**Values of density, elastic constant C11 and elastic constant C12 for crystals of space group P-3m1**

Listed here are 9 crystals of space group P-3m1 together with their density, elastic constant C11 and elastic constant C12. All values were obtained from CHGNet 0.3.0 calculations carried out in the chgnet package.

| crystal | density (g/cm³) | C11 (GPa) | C12 (GPa) |
|---|---|---|---|
| Lu2O3 | 10.4 | 257.7 | 174 |
| Gd2O3 | 8.3 | 238.0 | 156 |
| Tl2SnF6 | 6.3 | 32.2 | 17 |
| Sr2MnPbO6 | 5.8 | 96.0 | 29 |
| BaCd2P2 | 5.3 | 54.3 | 32 |
| Cs3ScV2O8 | 4.2 | 92.5 | 40 |
| LiCrS2 | 3.2 | 107.9 | 51 |
| NaCrS2 | 3.2 | 67.9 | 31 |
| MgBe2N2 | 3.0 | 305.2 | 113 |

At 174 GPa, Lu2O3 has the highest elastic constant C12 in the table, and Tl2SnF6, at 17 GPa, has the lowest. A higher elastic constant C11 tends to go with a higher elastic constant C12, although the relation is not strict. The tendency does not hold for Sr2MnPbO6 and BaCd2P2: Sr2MnPbO6 has the higher elastic constant C11 of the two, 96.0 GPa against 54.3 GPa, but its elastic constant C12, 29 GPa, is lower than that of BaCd2P2, 32 GPa. For the 4 crystals that contain oxygen, the mean elastic constant C12 comes to 100 GPa, whereas the other crystals average 49 GPa.